The table lists ionisation energy, mean nearest-neighbour distance, electron affinity and surface energy for 9 films that contain oxygen. All values were calculated with LDA in SIESTA 5.4.2.

| crystal | crystal structure | film | ionisation energy (eV) | mean nearest-neighbour distance (Å) | electron affinity (eV) | surface energy (J/m²) |
|---|---|---|---|---|---|---|
| ZrHfO4(010) | Pc | 15.1 Å | 7.2 | 2.05 | 3.721 | 2.3 |
| Ca2SnO4(100) | Pbam | 8.6 Å | 5.8 | 2.12 | 4.023 | 1.9 |
| SnO2(001) | Pbcn | 10.6 Å | 7.5 | 2.02 | 6.996 | 1.9 |
| HfSiO4(110) | I4_1/amd | 9.3 Å | 8.1 | 1.71 | 3.579 | 1.8 |
| Cd2SnO4(010) | Pbam | 14.9 Å | 6.1 | 2.11 | 5.502 | 1.3 |
| MgO(001) | rock salt | 8.4 Å | 5.4 | 2.08 | 1.369 | 1.3 |
| Ga2O3(100) | C2/m | 17.9 Å | 7.4 | 1.86 | 5.069 | 0.9 |
| TaVO5(010) | P2_1/m | 3.7 Å | 7.0 | 1.76 | 5.256 | 0.7 |
| SrWO4(001) | I4_1/a | 8.9 Å | 7.3 | 1.90 | 3.038 | 0.7 |

No clear link between the electron affinity and the ionisation energy appears in these data. Split the table by whether the crystals contain tin. The 3 that do have a mean electron affinity of 5.507 eV. The others have a mean of 3.672 eV.